Calculations with WC in GPAW gave the degree of spin polarisation near the Fermi level and maximum atomic spin moment of 15 crystals that contain manganese. The table below shows the results.

```
crystal   structure  degree of spin polarisation (%)  max. spin moment of an atom (μB)
MnAu3    Cu3Au type                             43.9                               4.0
MnAg3    Cu3Au type                             49.5                               3.9
RbMnBi       P4/nmm                             33.8                               3.9
RbMnSb       P4/nmm                             15.9                               3.6
MnCu3    Cu3Au type                             70.2                               3.5
MnNi3    Cu3Au type                             13.0                               3.0
MgMn      CsCl type                             24.8                               2.9
MnRu      CsCl type                             66.1                               2.9
MnN       rock salt                             21.0                               2.5
TaMnN2        P-6m2                             69.5                               2.1
MnFe      CsCl type                             50.4                               1.7
Mn3Ge    Cu3Au type                             63.3                               1.6
Mn3InC        Pm-3m                             36.0                               1.5
Mn3GaC        Pm-3m                             36.7                               1.3
Mn3AlC        Pm-3m                             36.7                               1.2
```

The maximum atomic spin moment ranges from 1.2 μB for Mn3AlC to 4.0 μB for MnAu3. The maximum atomic spin moment does not follow the degree of spin polarisation near the Fermi level in any clear way here. Averaged over the 3 crystals that contain carbon, the maximum atomic spin moment is 1.3 μB. Averaged over the others, it is 3.0 μB.